Band gaps of crystals of space group F-43m

Using ABINIT 10.8.3, the band gaps of the 7 crystals of space group F-43m collected in this table were computed with WC. Structural relaxation had been carried out separately with PBEsol, prior to the calculations reported here. As for the mean atomic mass, it is fixed by the formula and does not depend on the calculations.

```
crystal	band gap (eV)	mean atomic mass (u)
TaIrWMo	0.00	163.2
Al2AsP	1.30	40.0
Be4TeO7	1.38	23.0
TaRuWMo	0.00	140.5
CsRbYTlCl6	3.89	72.4
CsRbTlBiCl6	1.72	84.4
TaRhWMo	0.00	140.9
```

Averaged over the 3 entries that contain molybdenum, the band gap is 0.00 eV, whereas the remaining crystals average 2.07 eV. In most cases, a higher mean atomic mass goes together with a smaller band gap. An exception is CsRbYTlCl6: its mean atomic mass (72.4 u) is higher than that of Be4TeO7 (23.0 u), yet its band gap, 3.89 eV, is larger than that of Be4TeO7 (1.38 eV).